# Band gap, density, formation energy and volume per atom of crystals that contain yttrium

For this exercise we take 11 crystals that contain yttrium and tabulate their band gap, density, formation energy and volume per atom, values that were calculated with PBEsol using VASP.

| crystal | structure | band gap (eV) | density (g/cm³) | formation energy (eV/atom) | volume per atom (Å³) |
|---|---|---|---|---|---|
| YNbNi2Sn2 | R3m | 0.40 | 7.822 | -0.57 | 19.0 |
| Lu2YCd3 | P-3m1 | 0.00 | 8.917 | -0.33 | 24.1 |
| YAl3N4 | Pm | 2.21 | 3.875 | -1.40 | 12.1 |
| YNbO4 | P4/nbm | 3.61 | 5.711 | -3.29 | 11.9 |
| YGa3B3 | R3m | 0.00 | 4.671 | 0.19 | 16.8 |
| YSc2InN4 | Cmme | 0.65 | 5.875 | -1.42 | 12.4 |
| LuYBi2O6 | P3m1 | 2.13 | 9.226 | -2.44 | 14.0 |
| Y2CO | R-3m | 0.00 | 5.742 | -1.83 | 14.9 |
| YIn2N3 | Immm | 0.46 | 7.579 | -0.54 | 13.2 |
| Y2Sc2GaN5 | Cm | 0.62 | 5.488 | -1.52 | 12.3 |
| YSc3AlInP6 | Pmm2 | 0.00 | 4.005 | -0.98 | 19.1 |

As a rule, though not without exceptions, a larger band gap goes together with a smaller volume per atom in this table. A case that runs against it is YNbNi2Sn2, whose band gap of 0.40 eV exceeds the 0.00 eV of Y2CO, while its volume per atom of 19.0 Å³ is larger than the value for Y2CO, 14.9 Å³. For the 3 crystals that contain oxygen, the band gap averages 1.91 eV, whereas the remaining crystals have a mean of 0.54 eV.